## Computed density of states near the Fermi level, maximum shift of a host atom, defect formation energy and outward shift of the neighbours for point defects in crystals that contain titanium

This table gives calculated values, not measured ones: the density of states near the Fermi level, maximum shift of a host atom, defect formation energy and outward shift of the neighbours of 14 point defects in crystals that contain titanium, obtained with PBEsol in Quantum ESPRESSO 7.5.

```
crystal,crystal structure,defect,DOS within 0.4 eV of the Fermi level (states/eV per atom),max. shift of a host atom (Å),defect formation energy (eV),mean outward shift of neighbours (Å)
RbTiPBr2,P-6m2,"Br-on-P antisite, cell of 35 atoms",0.261,0.219,-1.736,0.22
TiMoN2,P-3m1,"Ti-on-Mo antisite, cell of 36 atoms",0.400,0.032,-1.714,-0.02
TiMoN,P3m1,"Ti-on-Mo antisite, cell of 27 atoms",0.444,0.039,-1.588,-0.04
Ti2AlCu,Pmmm,"Al-on-Cu antisite, cell of 32 atoms",0.905,0.071,-0.645,0.02
HfTiN2,P4/mmm,"Hf-on-Ti antisite, +2% biaxial strain in the (001) plane, cell of 32 atoms",0.380,0.067,-0.280,0.02
ZrTi2,P6/mmm,"Ti-on-Zr antisite, cell of 36 atoms",1.154,0.042,-0.010,-0.04
Ti5Si3,P6_3/mcm,"Si-on-Ti antisite (8-fold site), cell of 32 atoms",0.715,0.091,0.102,0.00
Zr3TiN4,Pm-3m,"Ti-on-Zr antisite, cell of 32 atoms",0.380,0.056,0.270,-0.05
TiGa,P4/mmm,"Ti-on-Ga antisite, cell of 32 atoms",0.826,0.028,2.259,0.00
Ti2CN,Amm2,"N vacancy (site 2 of 3), cell of 23 atoms",0.299,0.093,3.007,0.08
ZrTi5N6,P-3m1,"N vacancy (site 1 of 3), cell of 47 atoms",0.394,0.080,3.119,0.05
TiRu3O8,R-3,"O vacancy (next to 3 Ru), cell of 23 atoms",0.732,0.200,3.854,0.06
Ti6CN5,P2/m,"Ti vacancy (site 3 of 4), cell of 23 atoms",0.305,0.084,5.120,0.06
Hf3TiC2N2,R3m,"Hf vacancy (site 3 of 3), cell of 31 atoms",0.180,0.102,5.762,0.08
```

In general, the outward shift of the neighbours rises with the maximum shift of a host atom, although not in every case. The tendency does not hold between the Ti-on-Zr antisite in Zr3TiN4 and the Ti-on-Ga antisite in TiGa: the maximum shift of a host atom is 0.056 Å for the Ti-on-Zr antisite in Zr3TiN4 and 0.028 Å for the Ti-on-Ga antisite in TiGa, but the outward shift of the neighbours is -0.05 Å for the Ti-on-Zr antisite in Zr3TiN4 and 0.00 Å for the Ti-on-Ga antisite in TiGa, so the Ti-on-Zr antisite in Zr3TiN4 has the smaller outward shift of the neighbours. The Si-on-Ti antisite in Ti5Si3 and the Al-on-Cu antisite in Ti2AlCu also depart from the tendency: the Si-on-Ti antisite in Ti5Si3 has the larger maximum shift of a host atom (0.091 Å against 0.071 Å), yet its outward shift of the neighbours is smaller (0.00 Å against 0.02 Å). The Br-on-P antisite in RbTiPBr2 has the largest outward shift of the neighbours in the table, at 0.22 Å, and the Ti-on-Zr antisite in Zr3TiN4 the smallest, at -0.05 Å.

Defect energies here are for neutral defects, with the pure elements as the reference for added or removed atoms.